### Crystals of space group I4/mmm: computed c-axis phonon-limited resistivity at 300 K and formation energy

For 12 crystals of space group I4/mmm, the c-axis phonon-limited resistivity at 300 K and formation energy were obtained from r2SCAN calculations carried out in the unnamed plane-wave code, and the results are compiled below.

```
crystal	c-axis phonon-limited resistivity at 300 K (μΩ cm)	formation energy (eV/atom)
Ni2Si	4	-0.3841
Al3Cu	5	-0.0328
TiGa3	13	-0.4022
NbSi2	14	-0.4204
TaAs2	17	-0.2338
TiTaAl2	17	-0.3858
Ti2Pd	20	-0.4666
Ta3Cu2	57	0.0368
BaAl4	64	-0.2845
V2In	78	-0.0161
V2Ga	109	-0.2467
Li2PdH2	144	-0.4656
```

No clear relation between formation energy and c-axis phonon-limited resistivity at 300 K is apparent in this set.